Listed below are the density of states near the Fermi level and maximum atomic spin moment of 16 crystals of three elements, as calculated with LDA in SIESTA. The geometries come from an earlier relaxation with PBE. The column for mean atomic mass comes straight from the formula of each crystal, not from the calculations.

<table>
<tr><th>crystal</th><th>DOS within 0.2 eV of the Fermi level (states/eV per atom)</th><th>max. spin moment of an atom (μB)</th><th>mean atomic mass (u)</th></tr>
<tr><td>MgFeO3 (R-3)</td><td>0.58</td><td>1.73</td><td>26</td></tr>
<tr><td>Mn2AlC2 (Cmmm)</td><td>0.75</td><td>0.00</td><td>32</td></tr>
<tr><td>TiRuO4 (Cmmm)</td><td>0.62</td><td>0.63</td><td>35</td></tr>
<tr><td>Mn3Fe2O5 (R-3m)</td><td>0.71</td><td>4.28</td><td>36</td></tr>
<tr><td>Mn3Co2O5 (R-3m)</td><td>0.96</td><td>4.18</td><td>36</td></tr>
<tr><td>Zn3CuO4 (P3m1)</td><td>0.43</td><td>0.00</td><td>40</td></tr>
<tr><td>FeNi3B2 (Fmm2)</td><td>0.82</td><td>1.75</td><td>42</td></tr>
<tr><td>SrRuO3 (cubic perovskite)</td><td>0.80</td><td>0.75</td><td>47</td></tr>
<tr><td>CoNiCu (P3m1)</td><td>1.13</td><td>1.56</td><td>60</td></tr>
<tr><td>FeAgP (P-62m)</td><td>0.99</td><td>2.56</td><td>65</td></tr>
<tr><td>CoNi2Ru (Cmmm)</td><td>1.54</td><td>1.65</td><td>69</td></tr>
<tr><td>Fe3Ni2Pt (Cmmm)</td><td>0.65</td><td>2.78</td><td>80</td></tr>
<tr><td>CoNiPt (Imm2)</td><td>1.03</td><td>1.79</td><td>104</td></tr>
<tr><td>Co2PdPt (Pmmm)</td><td>1.31</td><td>1.82</td><td>105</td></tr>
<tr><td>Fe2Co2Au3 (I4mm)</td><td>1.09</td><td>2.84</td><td>117</td></tr>
<tr><td>FeNiPt2 (P4/mmm)</td><td>1.19</td><td>2.89</td><td>126</td></tr>
</table>

At the top end of the density of states near the Fermi level range stands CoNi2Ru with 1.54 states/eV per atom. The bottom end is Zn3CuO4 with 0.43 states/eV per atom. Sorting by mean atomic mass brings out a trend: the density of states near the Fermi level is mostly higher where the mean atomic mass is higher, even if not in every case. For Fe3Ni2Pt and Mn3Co2O5 the tendency is reversed: mean atomic mass 80 u against 36 u, density of states near the Fermi level 0.65 states/eV per atom against 0.96 states/eV per atom, so Fe3Ni2Pt has the higher mean atomic mass but the lower density of states near the Fermi level. In the comparison of Zn3CuO4 with Mn2AlC2, the tendency breaks down as well. The mean atomic mass is higher for Zn3CuO4 (40 u) than for Mn2AlC2 (32 u), but the density of states near the Fermi level of Zn3CuO4, 0.43 states/eV per atom, is lower than the 0.75 states/eV per atom found for Mn2AlC2. For the crystals that contain cobalt, 6 in number, the mean density of states near the Fermi level is 1.18 states/eV per atom. The rest come to 0.75 states/eV per atom.